Listed here are 10 crystals of space group R3m together with their mean nearest-neighbour distances. The values come from rev-vdW-DF2 calculations run in VASP 6.6.1. Unlike the other columns, the mean atomic mass is taken from the formula, not calculated.

| crystal | mean atomic mass (u) | mean nearest-neighbour distance (Å) |
|---|---|---|
| SnPb4Te4Se | 154 | 3.189 |
| ReTeSe | 131 | 2.594 |
| Ge3Sb2Te4Se2 | 103 | 2.863 |
| Sc2GeTe3Se | 89 | 2.809 |
| CoIBr | 89 | 2.616 |
| CuBiNF | 76 | 2.345 |
| In8SeS7 | 76 | 2.554 |
| AlBSbP | 48 | 2.171 |
| TiMoS4 | 45 | 2.418 |
| AlBN2 | 16 | 1.647 |

As a rule, the mean atomic mass is higher where the mean nearest-neighbour distance is larger, though the trend is not strict. The trend does not hold for Sc2GeTe3Se and ReTeSe. Although Sc2GeTe3Se has a larger mean nearest-neighbour distance (2.809 Å versus 2.594 Å), its mean atomic mass is lower, at 89 u compared with 131 u. The largest mean nearest-neighbour distance in the table belongs to SnPb4Te4Se, at 3.189 Å, and the smallest to AlBN2, at 1.647 Å.